Below are 11 crystals of space group P6/mmm with their electron–phonon coupling constant and mean nearest-neighbour distance, as calculated using the unnamed plane-wave code with PBEsol.

```json
[
  {"crystal": "LaZn5", "electron–phonon coupling λ": 0.48, "mean nearest-neighbour distance (Å)": 2.69},
  {"crystal": "BaAu5", "electron–phonon coupling λ": 0.46, "mean nearest-neighbour distance (Å)": 2.89},
  {"crystal": "KAu2", "electron–phonon coupling λ": 0.27, "mean nearest-neighbour distance (Å)": 2.93},
  {"crystal": "SrPd5", "electron–phonon coupling λ": 0.35, "mean nearest-neighbour distance (Å)": 2.74},
  {"crystal": "CaZn5", "electron–phonon coupling λ": 0.42, "mean nearest-neighbour distance (Å)": 2.65},
  {"crystal": "LaCu5", "electron–phonon coupling λ": 0.45, "mean nearest-neighbour distance (Å)": 2.57},
  {"crystal": "CaPt6B2", "electron–phonon coupling λ": 0.20, "mean nearest-neighbour distance (Å)": 2.23},
  {"crystal": "SrAg5", "electron–phonon coupling λ": 0.24, "mean nearest-neighbour distance (Å)": 2.88},
  {"crystal": "AlB2", "electron–phonon coupling λ": 0.43, "mean nearest-neighbour distance (Å)": 1.95},
  {"crystal": "TiCu2", "electron–phonon coupling λ": 0.52, "mean nearest-neighbour distance (Å)": 2.45},
  {"crystal": "SrZn5", "electron–phonon coupling λ": 0.44, "mean nearest-neighbour distance (Å)": 2.70}
]
```

Electron–phonon coupling constant ranges from 0.20 for CaPt6B2 up to 0.52 for TiCu2. Sorting by mean nearest-neighbour distance does not bring the electron–phonon coupling constants into any recognisable pattern. For BaAu5 and SrAg5, mean nearest-neighbour distance is almost identical at 2.89 Å and 2.88 Å, whereas electron–phonon coupling constant differs clearly, at 0.46 and 0.24.